Values of density of states near the Fermi level, Fermi velocity and formation energy for crystals that contain gold

The table lists the density of states near the Fermi level, Fermi velocity and formation energy of 10 crystals that contain gold, calculated with PBE in VASP.

```
crystal	structure	DOS within 0.2 eV of the Fermi level (states/eV per atom)	mean Fermi velocity (×10⁵ m/s)	formation energy (eV/atom)
Ag2AuRu	Pmm2	0.731	3.57	0.34
YAu2	I4/mmm	0.379	6.32	-0.88
ScAu2	I4/mmm	0.373	5.65	-0.83
LiAu	NiAs type	0.251	7.85	-0.42
Ta2AgAu	Pmmm	0.778	4.81	0.16
AgAuO	half-Heusler	0.968	1.41	0.45
ZrMnInAu	P4mm	0.772	3.38	-0.18
AgAu2Bi	F-43m	0.402	9.99	0.09
HfAu2	I4/mmm	0.516	3.07	-0.58
CoAuSe2	R3m	0.851	3.60	0.03
```

Of the crystals listed, AgAuO has the highest formation energy (0.45 eV/atom) and YAu2 the lowest (-0.88 eV/atom). A higher formation energy mostly goes with a higher density of states near the Fermi level in these crystals.

An exception is Ag2AuRu: its formation energy is higher than that of CoAuSe2 (0.34 eV/atom against 0.03 eV/atom), yet its density of states near the Fermi level is lower (0.731 states/eV per atom against 0.851 states/eV per atom). Comparison of LiAu with YAu2 gives a further exception. For formation energy, LiAu gives -0.42 eV/atom and YAu2 gives -0.88 eV/atom, so LiAu has the higher formation energy. For density of states near the Fermi level, LiAu gives 0.251 states/eV per atom and YAu2 gives 0.379 states/eV per atom, so the density of states near the Fermi level of LiAu is lower. Mean formation energy: 0.26 eV/atom for the 4 crystals that contain silver, -0.48 eV/atom for the rest.